The table below lists the formation energy, density of states near the Fermi level and density of 13 crystals of space group P-6m2 that contain molybdenum. All values were calculated with PBEsol in the unnamed plane-wave code.

| crystal | formation energy (eV/atom) | DOS within 0.2 eV of the Fermi level (states/eV per atom) | density (g/cm³) |
|---|---|---|---|
| W3Mo2N5 | −0.38 | 0.562 | 13.49 |
| Ru6WMo | −0.06 | 0.984 | 13.30 |
| Hf3MoN4 | −1.39 | 0.515 | 12.99 |
| Rh9Mo | −0.01 | 1.415 | 12.38 |
| TaMoC2 | −0.25 | 0.507 | 11.67 |
| TaMo2CN2 | −0.73 | 0.303 | 11.18 |
| NbRuMoC | −0.20 | 0.588 | 9.59 |
| Co9Mo | 0.09 | 0.937 | 9.51 |
| Mo2AsN | −0.26 | 0.550 | 9.25 |
| NbMo3N4 | −0.77 | 0.338 | 9.06 |
| NbMo2CN2 | −0.74 | 0.292 | 8.80 |
| NbMoN2 | −0.89 | 0.435 | 8.77 |
| CrMoCN | −0.36 | 0.373 | 8.04 |

The density of states near the Fermi level ranges from 0.292 states/eV per atom for NbMo2CN2 to 1.415 states/eV per atom for Rh9Mo. As a general tendency, the density of states near the Fermi level and the formation energy rise together: crystals whose density of states near the Fermi level is higher usually have a higher formation energy. This does not hold for Hf3MoN4 and TaMo2CN2. Although Hf3MoN4 has the higher density of states near the Fermi level of the two (0.515 states/eV per atom against 0.303 states/eV per atom), its formation energy is lower, at −1.39 eV/atom against −0.73 eV/atom. The comparison of W3Mo2N5 with TaMoC2 gives a further exception. Although W3Mo2N5 reaches a higher density of states near the Fermi level of 0.562 states/eV per atom, compared with 0.507 states/eV per atom for TaMoC2, its formation energy (−0.38 eV/atom) is lower than that of TaMoC2 (−0.25 eV/atom).